### Films with (110) faces, minimum direct gap and ionisation energy from calculation

We report calculated minimum direct gap and ionisation energy for 15 films with (110) faces. Calculations used r2SCAN in GPAW.

```
crystal        crystal structure                   film  minimum direct gap (eV)  ionisation energy (eV)
TiRuTe(110)         half-Heusler                 10.7 Å                      0.4                    4.08
CdGeAs2(110)               I-42d                  6.3 Å                      0.7                    5.36
YN(110)                rock salt                 10.3 Å                      1.0                    2.94
Al2SbP(110)                    –  9 Å, P at the surface                      1.1                    5.27
SnSe(110)              rock salt                  8.4 Å                      1.1                    4.67
HfSnS4(110)                 Imma                  7.7 Å                      1.2                    6.42
MgTe2(110)                  Pa-3                  5.0 Å                      1.4                    5.22
PbS(110)               rock salt                  8.3 Å                      1.7                    4.77
BAs(110)             zinc blende                  6.8 Å                      1.9                    5.49
C(110)                   diamond       13.8 Å, H-capped                      2.4                    3.00
Ba2YTaO6(110)              Fm-3m                 11.9 Å                      2.8                    5.37
AlP(110)             zinc blende                  3.9 Å                      2.9                    6.29
Ta2O5(110)                  C2/c                  9.1 Å                      3.5                    6.86
RbNaF2(110)               P4/mmm                  5.3 Å                      5.2                    5.73
LuPO4(110)              I4_1/amd                  7.2 Å                      5.2                    7.77
```

Crystals with a larger minimum direct gap tend to have a higher ionisation energy. Compared with CdGeAs2(110), C(110) has a larger minimum direct gap (2.4 eV against 0.7 eV), while its ionisation energy is lower (3.00 eV against 5.36 eV). The minimum direct gap averages 3.8 eV over the 3 entries that contain oxygen and 1.8 eV over all other entries.